Calculations with GFN1-xTB in tblite provided the density and volume per atom of 9 crystals of space group R3m that contain phosphorus, which are summarized in the table below. The mean atomic mass listed in the table is not a calculated result. It follows directly from the chemical formula.

| crystal | mean atomic mass (u) | density (g/cm³) | volume per atom (Å³) |
|---|---|---|---|
| Al2AsP | 40 | 3.10 | 21.44 |
| Al8SbAs2P5 | 40 | 3.05 | 21.83 |
| Ga2AsP | 61 | 4.40 | 23.16 |
| B2AsP | 32 | 4.23 | 12.51 |
| AlGa3As3P | 61 | 4.44 | 22.99 |
| Al7GaP8 | 32 | 2.44 | 21.58 |
| Al7Sb2P5 | 42 | 3.12 | 22.29 |
| Ga2In2AsP3 | 67 | 4.56 | 24.42 |
| AlGaAsP | 51 | 3.76 | 22.39 |

There is a general tendency for the volume per atom to be larger in crystals whose mean atomic mass is higher. Against this trend, Al2AsP has a higher mean atomic mass than Al7GaP8 (40 u versus 32 u), and still the volume per atom of Al2AsP is smaller: 21.44 Å³ against 21.58 Å³.